### Volume per atom and density of crystals of space group P3m1

Here we have 7 crystals of space group P3m1, and the table gives their volume per atom and density as we calculate them with PBE in the unnamed code. The mean atomic mass in the table doesn't come from the calculations. We get it straight from the formula.

\begin{tabular}{lrrr}
\hline
crystal & mean atomic mass (u) & volume per atom (Å³) & density (g/cm³) \\
\hline
TaN & 97.5 & 21.53 & 7.5 \\
Cd3Se2S & 87.9 & 28.46 & 5.1 \\
Si2SnB3 & 34.6 & 14.70 & 3.9 \\
Mg5Te2 & 53.8 & 26.22 & 3.4 \\
SiC2 & 17.4 & 9.01 & 3.2 \\
Al6N & 25.1 & 15.36 & 2.7 \\
KH5 & 7.4 & 13.32 & 0.9 \\
\hline
\end{tabular}

- Of all these crystals, KH5 shows the lowest density at 0.9 g/cm³, while TaN reaches 7.5 g/cm³, the highest density here.
- If we compare any two crystals, the one with the higher density most often has the higher mean atomic mass as well.
- Compare Si2SnB3 with Mg5Te2. With 3.9 g/cm³ against 3.4 g/cm³, Si2SnB3 has the higher density, yet its mean atomic mass of 34.6 u comes out lower than the 53.8 u we find for Mg5Te2.
- Mg5Te2 loses on density to Si2SnB3 despite its heavier atoms, because they are spread out more (26.22 Å³ per atom against 14.70 Å³). Density is mean atomic mass divided by volume per atom, and here the volume wins.